Crystals of space group P4mm that contain cobalt compared by elastic constant C12 and minimum optical phonon frequency

Using UPET 0.3.1 with PET-OMat-S, we computed the elastic constant C12 and minimum optical phonon frequency of 11 crystals of space group P4mm that contain cobalt. The table summarizes the results.

| crystal | C12 (GPa) | min. optical phonon at Γ (cm⁻¹) |
|---|---|---|
| ScZrMnCo | 80 | 120.2 |
| Fe2Co3Pd3 | 99 | 110.8 |
| FeCo2Pd | 70 | 108.0 |
| Cd2Fe3Co3C2 | 113 | 107.0 |
| AlInCoCu | 102 | 101.2 |
| Mn3Co3Pt2 | 117 | 90.3 |
| Co3Cu3Sb2 | 95 | 85.5 |
| CoNi2IrSi8 | 99 | 82.0 |
| Al3CoCuPt | 150 | 79.8 |
| Ti5Co11 | 130 | 77.5 |
| Ti2Ta2Co5Ni | 172 | 54.4 |

- In this set, the minimum optical phonon frequency is highest for ScZrMnCo (120.2 cm⁻¹) and lowest for Ti2Ta2Co5Ni (54.4 cm⁻¹).
- Across the table, minimum optical phonon frequency and elastic constant C12 mostly move in opposite directions, a higher minimum optical phonon frequency usually meaning a lower elastic constant C12.
- Compare Cd2Fe3Co3C2 and Co3Cu3Sb2: Cd2Fe3Co3C2 has the higher minimum optical phonon frequency, 107.0 cm⁻¹ against 85.5 cm⁻¹, yet its elastic constant C12 of 113 GPa is higher than the 95 GPa found for Co3Cu3Sb2.
- Here too the tendency fails, for Mn3Co3Pt2 and CoNi2IrSi8. Mn3Co3Pt2 has the higher minimum optical phonon frequency (90.3 cm⁻¹ against 82.0 cm⁻¹), and still its elastic constant C12 is higher (117 GPa against 99 GPa for CoNi2IrSi8).
- Compare FeCo2Pd and Cd2Fe3Co3C2. Their minimum optical phonon frequencies are close, 108.0 cm⁻¹ and 107.0 cm⁻¹, yet their elastic constants C12 are 70 GPa and 113 GPa.
- The 3 crystals that contain iron have a mean minimum optical phonon frequency of 108.6 cm⁻¹, the others 86.4 cm⁻¹.